Crystals of space group Fm-3m: shear modulus, Debye temperature and band gap

The following table contains calculated values of shear modulus, Debye temperature and band gap for 6 crystals of space group Fm-3m. The calculations were carried out in ABINIT with PBE. Unlike the other values, the mean atomic mass is not a calculated result. It is taken from the formula.

```
crystal    shear modulus (GPa)  mean atomic mass (u)  elastic Debye temperature (K)  band gap (eV)
HfTiPb2O6                72.96                  73.7                          396.1            2.5
Rb2HfCl6                  5.09                  62.5                          130.6            4.2
K2HfCl6                   5.62                  52.2                          149.0            4.1
Cs2HfCl6                  4.21                  73.0                          111.5            4.3
Ba2LaNbO6                43.90                  60.2                          354.3            3.1
BaCaZr2O6                88.40                  45.6                          559.4            3.2
```

When the table is sorted by Debye temperature, the crystals stand in the same order as when it is sorted by shear modulus. This holds for every crystal.